Crystals of space group P4/mmm, with calculated formation energy, density and mean nearest-neighbour distance

Listed here are 10 crystals of space group P4/mmm together with their formation energy, density and mean nearest-neighbour distance. The values were computed with PBEsol in VASP 6.6.1. The column for mean atomic mass is obtained from the formula of each crystal and not from the calculations.

| crystal | formation energy (eV/atom) | density (g/cm³) | mean atomic mass (u) | mean nearest-neighbour distance (Å) |
|---|---|---|---|---|
| CsAgPb2I6 | -0.6126 | 5.03 | 141.7 | 3.3001 |
| Cs2GeSnI6 | -1.0497 | 4.66 | 121.9 | 3.2097 |
| Pb2SeS | -0.5345 | 8.05 | 131.4 | 3.0038 |
| HgPbTeS | -0.2272 | 8.75 | 141.9 | 2.9163 |
| TiAlRu2 | -0.7337 | 8.41 | 69.2 | 2.6045 |
| Al3Cu2Pt | -0.4562 | 8.27 | 67.2 | 2.5958 |
| TiNbCo6 | -0.2554 | 9.15 | 61.8 | 2.4967 |
| Fe5CoNiPt | -0.0157 | 10.60 | 74.0 | 2.4773 |
| BaSnPb2O6 | -1.2537 | 8.24 | 76.6 | 2.2986 |
| ScNbC2 | -0.6548 | 5.91 | 40.5 | 2.2326 |

The highest density in the table is that of Fe5CoNiPt, at 10.60 g/cm³, and the lowest is that of Cs2GeSnI6, at 4.66 g/cm³. As a tendency, the crystals whose density is higher also show a higher formation energy.

Compared with Pb2SeS, TiAlRu2 has a higher density, 8.41 g/cm³ against 8.05 g/cm³. Its formation energy, however, is lower: -0.7337 eV/atom against -0.5345 eV/atom. A nearly equal density (8.27 g/cm³ for Al3Cu2Pt, 8.24 g/cm³ for BaSnPb2O6) does not bring an equal formation energy here: the values are -0.4562 eV/atom and -1.2537 eV/atom. Calculations of this kind do not show whether all of these crystals can be made, and some of them exist only on paper.